Calculations with r2SCAN+D3(BJ) in GPAW give the effective hole mass and band gap of the 7 crystals that contain arsenic listed below. The crystal structures had been relaxed with PBEsol before these calculations. The mean atomic mass is not a calculated result. It follows directly from the formula.

| crystal | structure | hole mass (mₑ) | mean atomic mass (u) | band gap (eV) |
|---|---|---|---|---|
| In3AsP2 | Imm2 | 0.1 | 80.22 | 0.73 |
| Al2Ga3In3As8 | Pm | 0.1 | 75.44 | 0.74 |
| Ga2InAsP2 | P3m1 | 0.2 | 65.19 | 1.08 |
| Ga3AlAs4 | Pm | 0.2 | 66.98 | 1.28 |
| Al3Ga3As2P4 | Cm | 0.3 | 46.99 | 1.69 |
| Al4As3P | P-43m | 0.3 | 45.46 | 1.70 |
| Al3AsP2 | Imm2 | 0.4 | 36.30 | 1.81 |

The band gap and the effective hole mass tend to rise together: a larger band gap usually comes with a larger effective hole mass.